Results for crystals of space group I-42m that contain tellurium: elastic constant C12 and volume per atom

Listed here are elastic constant C12 and volume per atom for 12 crystals of space group I-42m that contain tellurium. The values were obtained from calculations with PBEsol in the unnamed code.

| crystal | C12 (GPa) | volume per atom (Å³) |
|---|---|---|
| Li2HgPbTe4 | 26.8 | 32.6 |
| Li2CdSiTe4 | 29.4 | 29.6 |
| InAgHg2Te4 | 37.7 | 33.7 |
| CdAg2SnTe4 | 39.3 | 32.8 |
| Mg2AlAuTe4 | 39.6 | 31.3 |
| CdAg2GeTe4 | 40.9 | 31.2 |
| Ag2HgSiTe4 | 41.1 | 30.6 |
| CdAu2SnTe4 | 45.0 | 32.5 |
| Cu2HgSiTe4 | 46.2 | 27.3 |
| CdAu2GeTe4 | 46.7 | 30.9 |
| AlCu2AgTe4 | 57.6 | 26.9 |
| AlNi2AgTe4 | 58.8 | 25.7 |

The volume per atom is largest for InAgHg2Te4 and smallest for AlNi2AgTe4, with values of 33.7 Å³ and 25.7 Å³ respectively. In general, the volume per atom is smaller where the elastic constant C12 is higher.

One exception is given by CdAu2SnTe4 and Li2CdSiTe4, with values of elastic constant C12 of 45.0 GPa and 29.4 GPa and values of volume per atom of 32.5 Å³ and 29.6 Å³. Here the crystal with the higher elastic constant C12, CdAu2SnTe4, has the larger volume per atom. Among the listed crystals, 3 contain aluminium. Their mean volume per atom is 28.0 Å³, compared with 31.2 Å³ for the rest.